# Computed densities of states near the Fermi level for crystals that contain rhodium

Calculations with LDA, carried out in VASP 6.6.1, provided the densities of states near the Fermi level of the 15 crystals that contain rhodium given in the table. The crystal structures were relaxed beforehand with PBEsol. The mean atomic mass is given for reference and is derived from the chemical formula alone.

| crystal | mean atomic mass (u) | DOS within 0.2 eV of the Fermi level (states/eV per atom) |
|---|---|---|
| RhO2 (rutile) | 45.0 | 0.605 |
| Al4CuRh (P4/mmm) | 45.7 | 0.454 |
| TiAl2Rh (Pmc2_1) | 51.2 | 0.841 |
| Al3CoRhRu (Amm2) | 57.3 | 0.285 |
| RhIrO4 (Cmmm) | 59.9 | 0.505 |
| Al2RhRu (P4/mmm) | 64.5 | 0.408 |
| Ti3AlRh4 (Im-3m) | 72.8 | 1.212 |
| TiCo3Rh3Mo (P4mm) | 78.7 | 0.823 |
| AlGaCu2Rh2Ru2 (P4mm) | 79.0 | 1.246 |
| Cu3AgRh2 (Pm) | 84.1 | 0.805 |
| HfRhSiP (P4/nmm) | 85.1 | 0.404 |
| RhGe (Pnma) | 87.8 | 0.449 |
| RhRu (C2) | 102.0 | 0.933 |
| RhTe2 (CdI2 type) | 119.4 | 0.533 |
| Hf2GaRh (Pmmm) | 132.4 | 0.843 |

For the crystals in the table, the mean atomic mass gives no clear indication of the density of states near the Fermi level.